Energy above the bulk, band gap and ionisation energy for a set of sheets that contain zirconium

The values below are calculated, not measured. They give the energy above the bulk, band gap and ionisation energy of 6 sheets that contain zirconium, from rev-vdW-DF2 runs in CP2K 2026.2.

```json
[
  {"crystal": "ZrHfO4", "form": "2 layers", "energy above the bulk (J/m²)": 0.31, "band gap (eV)": 4.385, "ionisation energy (eV)": 8.122},
  {"crystal": "ZrHfS4", "form": "single layer", "energy above the bulk (J/m²)": 0.41, "band gap (eV)": 1.113, "ionisation energy (eV)": 6.614},
  {"crystal": "ZrHf3S8", "form": "2 layers", "energy above the bulk (J/m²)": 0.44, "band gap (eV)": 1.119, "ionisation energy (eV)": 6.601},
  {"crystal": "ZrSeS", "form": "single layer", "energy above the bulk (J/m²)": 0.34, "band gap (eV)": 0.666, "ionisation energy (eV)": 5.980},
  {"crystal": "ZrHfSe4", "form": "single layer", "energy above the bulk (J/m²)": 0.35, "band gap (eV)": 0.494, "ionisation energy (eV)": 5.787},
  {"crystal": "ZrHf3Se8", "form": "2 layers", "energy above the bulk (J/m²)": 0.37, "band gap (eV)": 0.459, "ionisation energy (eV)": 5.767}
]
```

No clear pattern connects the ionisation energy with the energy above the bulk in this table.